For 16 crystals of the Cu3Au type, the entropy at 298 K, Debye temperature and lattice parameter a have been calculated with PET-OMAD-S, using UPET 0.3.1. The results are collected in the table below.

\begin{tabular}{lrrr}
\hline
crystal & entropy at 298 K (J/(K·mol of atoms)) & elastic Debye temperature (K) & a (Å) \\
\hline
SrBi3 & 55.52 & 147 & 4.9821 \\
Au3Pd & 43.17 & 183 & 4.0218 \\
Pt3Pb & 46.27 & 203 & 4.0693 \\
YIn3 & 44.44 & 229 & 4.5630 \\
Ag3Pt & 40.13 & 238 & 4.0054 \\
AgPt3 & 38.80 & 251 & 3.9367 \\
CuPt3 & 37.77 & 273 & 3.8398 \\
YPt3 & 38.95 & 281 & 4.0600 \\
Pt3Ru & 36.55 & 331 & 3.8760 \\
HfIr3 & 36.62 & 362 & 3.9215 \\
TaRu3 & 33.34 & 408 & 3.8515 \\
ZrRh3 & 32.59 & 412 & 3.9007 \\
RhIr3 & 33.26 & 470 & 3.8169 \\
NbRh3 & 30.93 & 481 & 3.8437 \\
TiAl3 & 23.80 & 547 & 3.9489 \\
ScAl3 & 23.95 & 574 & 4.0706 \\
\hline
\end{tabular}

The Debye temperature ranges from 147 K for SrBi3 to 574 K for ScAl3. Crystals with a higher Debye temperature tend to have a lower entropy at 298 K, although the relation is not strict. Pt3Pb and Au3Pd form an exception: the higher Debye temperature belongs to Pt3Pb (203 K, compared with 183 K), whereas its entropy at 298 K (46.27 J/(K·mol of atoms)) is higher than that of Au3Pd (43.17 J/(K·mol of atoms)). For the 3 entries that contain rhodium, the mean Debye temperature amounts to 454 K, as against 310 K for the remainder.